**Maximum atomic spin moment and band gap of crystals that contain oxygen**

Below are maximum atomic spin moment and band gap for 11 crystals that contain oxygen. All numbers come from r2SCAN calculations run in GPAW. All calculations start from structures relaxed with PBEsol.

```
crystal	structure	max. spin moment of an atom (μB)	band gap (eV)
Mn3Co3SO5	P31m	3.9	0.0
Li8VO6	R-3	1.0	0.0
InFeH2O4	Amm2	4.0	1.7
BaSrFeCuO6	F-43m	2.7	0.0
BaMnO3	P6_3/mmc	2.8	1.1
CrO2	fluorite	2.1	0.7
MnCoO2	P-3m1	3.5	0.0
Co3O4	Fd-3m	2.4	1.0
CaCoSi2O6	C2/c	2.6	1.3
Al2CoO4	spinel	2.6	2.3
Sr2FeCuO6	Fm-3m	2.7	0.0
```

The maximum atomic spin moment ranges from 1.0 μB for Li8VO6 to 4.0 μB for InFeH2O4. Here the maximum atomic spin moment gives no useful hint about the band gap. Splitting the table, the 3 crystals that contain manganese give a mean maximum atomic spin moment of 3.4 μB, and the remaining ones 2.5 μB.